Computed defect formation energy and density of states near the Fermi level of copper vacancies

This table holds 13 copper vacancies. Its columns give the defect formation energy and density of states near the Fermi level. All values came from PBEsol calculations in GPAW 26.7.0.

```
crystal   crystal structure                                                                             defect  defect formation energy (eV)  DOS within 0.4 eV of the Fermi level (states/eV per atom)
Ti2AlCu                Pmmm                                                       Cu vacancy, cell of 31 atoms                         2.153                                                      0.991
ScCu2IN2              P-6m2                                                       Cu vacancy, cell of 23 atoms                         1.063                                                      0.704
ZrCu5                 F-43m                                        Cu vacancy (16-fold site), cell of 23 atoms                         1.769                                                      0.493
CuSe2                  Pnnm                                                       Cu vacancy, cell of 23 atoms                         0.396                                                      0.487
TiAlCu6                Pmm2                                         Cu vacancy (site 1 of 4), cell of 31 atoms                         1.137                                                      0.473
MnAlCu2             Heusler                                                       Cu vacancy, cell of 31 atoms                         0.956                                                      0.388
Cu2NF                 P-4m2                                                       Cu vacancy, cell of 31 atoms                         1.127                                                      0.387
Al6CuPt              P4/mmm                                                       Cu vacancy, cell of 31 atoms                         0.501                                                      0.376
Cu3Pd                P4/mmm  Cu vacancy (site 1 of 2), −2% biaxial strain in the (001) plane, cell of 31 atoms                         1.242                                                      0.366
Al6Cu2Ru              P-3m1                                                       Cu vacancy, cell of 35 atoms                         0.934                                                      0.362
Mg3Cu8Pd              P-4m2                                         Cu vacancy (6-fold site), cell of 23 atoms                         1.145                                                      0.351
AlCu                 P4/mmm              Cu vacancy, +1.5% biaxial strain in the (001) plane, cell of 31 atoms                         0.231                                                      0.298
MgCu4Sn               F-43m                                                       Cu vacancy, cell of 23 atoms                         1.183                                                      0.293
```

Knowing the defect formation energy did not help to predict the density of states near the Fermi level here. The two were not clearly related. All defects were neutral. Atoms were exchanged with the pure elements to get the energies.